This entry records band gaps of 17 crystals that contain magnesium. The values were calculated with HSE06@PBE, using GPAW. Before these calculations, the structures had been relaxed with PBEsol. The mean atomic mass needed no calculation beyond the formula.

```
crystal,structure,band gap (eV),mean atomic mass (u)
Mg4ZnCdAs4,Pm,1.1,57.47
Mg2Sn2SeS3,Cm,1.2,57.65
MgHgSe2,Pm,1.3,95.71
MgHg2PbS4,P3m1,1.3,95.12
Mg3TeC,Pm-3m,1.5,42.51
Mg4ZnSnO6,P2/m,1.5,31.44
MgZn2Cd3O6,Cm,2.0,49.02
Mg3Zn2CdSe6,P3m1,2.2,65.83
MgCdS2,R-3m,2.4,50.21
MgSe,zinc blende,3.5,51.64
MgZn3S4,Pm,3.6,43.59
MgS,zinc blende,4.5,28.18
NaLiMgGeO4,Cm,4.8,23.86
Sr2MgWO6,I4/m,4.8,47.94
Ca2MgSO6,Fm-3m,4.9,23.25
MgHfO3,Pnma,6.3,50.16
MgAl2O4,Imma,6.6,20.32
```

A tendency showed between band gap and mean atomic mass: as one rose, the other mostly fell. MgHfO3 and Mg4ZnSnO6 did not fit the tendency. MgHfO3 had the larger band gap, 6.3 eV against 1.5 eV, and still the higher mean atomic mass, 50.16 u against 31.44 u.